Below you'll find 9 crystals of space group P4/mmm with their mean nearest-neighbour distance, formation energy and density of states near the Fermi level. These are calculated values. The method was LDA, run in SIESTA 5.4.2.

| crystal | mean nearest-neighbour distance (Å) | formation energy (eV/atom) | DOS within 0.2 eV of the Fermi level (states/eV per atom) |
|---|---|---|---|
| PtW | 2.6926 | -0.219 | 0.71 |
| InAg6Pb | 2.9064 | 0.019 | 0.28 |
| Ga2Cu | 2.4820 | 0.050 | 0.32 |
| Mg2SnPBr3 | 2.7721 | -1.079 | 0.14 |
| Mg2SnPI3 | 2.8998 | -0.802 | 0.14 |
| Mg2SnPCl3 | 2.6845 | -1.238 | 0.14 |
| Al5Mo3 | 2.6646 | -0.119 | 0.68 |
| Pt4SiGe | 2.4606 | -0.495 | 0.27 |
| Mn6InSnC2 | 2.0697 | -0.036 | 0.79 |

For formation energy, Ga2Cu is at the top with 0.050 eV/atom. Mg2SnPCl3 is at the bottom with -1.238 eV/atom. Crystals with a higher density of states near the Fermi level mostly have a higher formation energy as well. It is a tendency, not a strict rule.

PtW and InAg6Pb go against this. PtW has the higher density of states near the Fermi level, 0.71 states/eV per atom against 0.28 states/eV per atom. Yet its formation energy is lower, -0.219 eV/atom against 0.019 eV/atom. Mn6InSnC2 and Ga2Cu form a further exception. Mn6InSnC2 has 0.79 states/eV per atom for its density of states near the Fermi level and Ga2Cu has 0.32 states/eV per atom, so the density of states near the Fermi level of Mn6InSnC2 is higher. Even so, Mn6InSnC2 has a formation energy of -0.036 eV/atom, which is lower than the 0.050 eV/atom of Ga2Cu. The series Mg2SnPCl3 -1.238 eV/atom, Mg2SnPBr3 -1.079 eV/atom, Mg2SnPI3 -0.802 eV/atom changes only one element, down the periodic table. The formation energy rises throughout.